The table lists the net spin moment per atom, work function and density of states near the Fermi level of 7 films with (110) faces, calculated with r2SCAN in VASP 6.6.1. These calculations start from structures relaxed with PBE.

```
crystal       crystal structure                    film  net moment per atom (μB)  work function (eV)  DOS within 0.2 eV of the Fermi level (states/eV per atom)
TiCrN2(110)              P4/mmm                   8.4 Å                       0.7                3.36                                                        0.3
MnNiAs(110)        half-Heusler                   6.0 Å                       1.3                4.49                                                        0.4
MnGa(110)                P4/mmm                   9.6 Å                       1.6                4.55                                                        0.6
CoNiCu(110)                I4mm                   7.1 Å                       0.9                4.56                                                        0.9
FeRu2Si(110)            Heusler                   8.3 Å                       1.0                4.66                                                        0.7
AlFe3(110)                    –  8 Å, Fe at the surface                       1.9                4.73                                                        0.8
FeCo(110)             CsCl type                   8.0 Å                       2.4                4.86                                                        0.5
```

Crystals with a larger net spin moment per atom tend to have a larger work function as well. MnNiAs(110) departs from this trend: its net spin moment per atom of 1.3 μB exceeds the 0.9 μB of CoNiCu(110), yet its work function of 4.49 eV is smaller than the 4.56 eV of CoNiCu(110). MnGa(110) and FeRu2Si(110) break the trend as well: the net spin moment per atom of MnGa(110) is larger (1.6 μB against 1.0 μB), while its work function is smaller (4.55 eV against 4.66 eV). At the extremes of net spin moment per atom lie FeCo(110), with 2.4 μB, and TiCrN2(110), with 0.7 μB. The mean net spin moment per atom is 1.8 μB among the 3 crystals that contain iron and 1.1 μB among the others.